## Crystals of space group P3m1 that contain bromine: formation energy and lattice parameter a

Using GPAW 26.7.0 with r2SCAN+D3(BJ), the formation energy and lattice parameter a were calculated for 7 crystals of space group P3m1 that contain bromine. The table shows the results. Unlike the other columns, the mean atomic mass is not calculated but taken from the formula.

| crystal | formation energy (eV/atom) | mean atomic mass (u) | a (Å) |
|---|---|---|---|
| Mg2BrCl3 | −2.139 | 39.1 | 3.67 |
| Ca2BrCl3 | −2.707 | 44.4 | 4.12 |
| Zn2BrCl3 | −1.314 | 52.8 | 3.59 |
| SnPBr | −0.295 | 76.5 | 3.87 |
| SnAsBr | −0.324 | 91.2 | 3.99 |
| SnSbBr | −0.214 | 106.8 | 4.28 |
| SnBiBr | −0.186 | 135.9 | 4.47 |

On the whole, the mean atomic mass is higher where the lattice parameter a is larger. Against this tendency, Ca2BrCl3 has a larger lattice parameter a than SnPBr (4.12 Å against 3.87 Å) and still a lower mean atomic mass (44.4 u against 76.5 u). Averaged over the 3 crystals that contain chlorine, the lattice parameter a is 3.79 Å, compared with 4.15 Å for the rest.